## Calculated mean nearest-neighbour distance and work function of films with (0001) faces

The table lists mean nearest-neighbour distance and work function for 7 films with (0001) faces, calculated with PBE in GPAW 26.7.0.

```
crystal,crystal structure,film,mean nearest-neighbour distance (Å),work function (eV)
In3Cu2(0001),–,"14 Å, Cu at the surface",2.816,4.084
Sn3N4(0001),P6_3/m,8.7 Å,2.026,5.717
Ru(0001),hcp,8.6 Å,2.593,4.966
NaPb(0001),–,"12 Å, Na at the surface",3.467,3.120
TaGe2(0001),P6_222,6.8 Å,2.670,4.330
AlP(0001),R-3m,19.7 Å,2.342,4.579
LiAg2(0001),P-3m1,20.6 Å,2.767,3.982
```

Of all entries, NaPb(0001) shows the largest mean nearest-neighbour distance (3.467 Å) and Sn3N4(0001) the smallest (2.026 Å). A larger mean nearest-neighbour distance mostly goes with a smaller work function in this table. The tendency does not hold for In3Cu2(0001) compared with LiAg2(0001). With mean nearest-neighbour distance values of 2.816 Å and 2.767 Å, their work functions are 4.084 eV and 3.982 eV, so the work function of In3Cu2(0001) is larger.